## Calculated minimum direct gap and electron affinity of films that contain aluminium

Table entries give the minimum direct gap and electron affinity for 11 films that contain aluminium. These values come from RPBE calculations carried out in SIESTA. Structural relaxation preceded these calculations and was done with PBE.

| crystal | crystal structure | film | minimum direct gap (eV) | electron affinity (eV) |
|---|---|---|---|---|
| YAlO3(11-20) | R-3c | 5.3 Å | 4.1 | 1.864 |
| AlGaPN(11-20) | P3m1 | 8.9 Å | 0.7 | 4.242 |
| AlGa4P5(100) | I-4m2 | 5.8 Å | 0.8 | 4.713 |
| ScAlO3(001) | C2/m | 12.8 Å | 4.0 | 1.961 |
| AlIn4As5(11-20) | R3m | 6.5 Å | 0.8 | 4.222 |
| AlCuSe2(110) | I-42d | 4.0 Å | 2.6 | 3.012 |
| AlAs(11-20) | wurtzite | 12.1 Å | 1.8 | 3.560 |
| ScAl3Ga2N6(010) | C2/m | 8.9 Å | 0.3 | 4.445 |
| Al5As4P(100) | Imm2 | 6.0 Å | 0.5 | 4.832 |
| Al4GaAs5(100) | Imm2 | 8.1 Å | 1.3 | 3.843 |
| AlGaS3(100) | C2/m | 7.6 Å | 1.4 | 4.474 |

The minimum direct gap ranges from 0.3 eV for ScAl3Ga2N6(010) to 4.1 eV for YAlO3(11-20). In general, the electron affinity falls as the minimum direct gap rises, though not in every case. The tendency does not hold for AlGaS3(100) and AlIn4As5(11-20): AlGaS3(100) has the larger minimum direct gap, 1.4 eV against 0.8 eV, but a larger electron affinity, 4.474 eV against 4.222 eV. AlGa4P5(100) and ScAl3Ga2N6(010) likewise do not follow the tendency. With 0.8 eV, AlGa4P5(100) has a larger minimum direct gap than ScAl3Ga2N6(010), which reaches 0.3 eV. The electron affinity of AlGa4P5(100) is nonetheless larger, at 4.713 eV against 4.445 eV. The mean minimum direct gap is 0.9 eV for the 5 crystals that contain gallium. It is 2.3 eV for all other crystals in the table.